# On the volume per atom and density of crystals of space group R-3m that contain chlorine

The volume per atom and density of 9 crystals of space group R-3m that contain chlorine were calculated with SevenNet-l3i5 by means of SevenNet. The values are reported in the table below. The mean atomic mass is included for comparison. It is obtained from the formula rather than from the calculations.

| crystal | volume per atom (Å³) | density (g/cm³) | mean atomic mass (u) |
|---|---|---|---|
| Ba2PCl | 35.75 | 3.960 | 85 |
| Ba2NCl | 28.66 | 4.694 | 81 |
| Cs2LiLuCl6 | 30.10 | 3.644 | 66 |
| CaPbCl4 | 27.62 | 3.899 | 65 |
| Cs2LiInCl6 | 29.76 | 3.349 | 60 |
| Cs2LiScCl6 | 28.99 | 3.039 | 53 |
| Cu2H3ClO3 | 10.83 | 3.639 | 24 |
| Na2HCl | 19.44 | 1.760 | 21 |
| Li2HCl | 13.28 | 1.574 | 13 |

In general, a higher mean atomic mass is accompanied by a larger volume per atom, although the relation is not strict. An exception is provided by Ba2NCl and Cs2LiInCl6. The mean atomic mass is higher for Ba2NCl, at 81 u compared with 60 u, yet the volume per atom of Ba2NCl is smaller, at 28.66 Å³ compared with 29.76 Å³.

Of all entries, the volume per atom of Ba2PCl is the largest, with 35.75 Å³. The volume per atom of Cu2H3ClO3 is the smallest, with 10.83 Å³. A mean volume per atom of 14.52 Å³ is obtained for the 3 crystals that contain hydrogen, as compared with 30.15 Å³ for the others.